Effective electron mass and minimum direct gap of crystals that contain oxygen

Below are 14 crystals that contain oxygen with their effective electron mass and minimum direct gap. We computed them with PBE+rVV10L, using VASP. The relaxed structures come from PBE. The mean atomic mass was not computed. It is taken from each formula.

| crystal | electron mass (mₑ) | minimum direct gap (eV) | mean atomic mass (u) |
|---|---|---|---|
| MgAlInO4 (R3m) | 0.295 | 2.6 | 32.9 |
| ZrHf2Pb3O9 (Cmm2) | 0.332 | 2.5 | 80.9 |
| Ba2ZrPbO6 (Fm-3m) | 0.366 | 2.0 | 66.9 |
| YAlO3 (cubic perovskite) | 0.462 | 3.4 | 32.8 |
| BaSrHf2O6 (Pmm2) | 0.479 | 3.9 | 67.8 |
| TiSnPb2O6 (P4mm) | 0.524 | 2.1 | 67.7 |
| La2MgO4 (I4/mmm) | 0.573 | 2.6 | 52.3 |
| Li2PbO2 (C2/c) | 0.599 | 2.5 | 50.6 |
| Ba2SrZrTi2O9 (Cmmm) | 0.657 | 2.2 | 46.2 |
| Ba2SrHfTi2O9 (Cmmm) | 0.686 | 2.2 | 52.0 |
| Na2PbO2 (C2/c) | 0.780 | 1.9 | 57.0 |
| ScNbO4 (Cmmm) | 0.846 | 2.1 | 33.6 |
| TiSnPb2O6 (R3m) | 0.949 | 2.6 | 67.7 |
| CaTi2O5 (Pmmn) | 1.261 | 3.0 | 27.0 |

The mean atomic mass and the minimum direct gap show no clear relation in this table.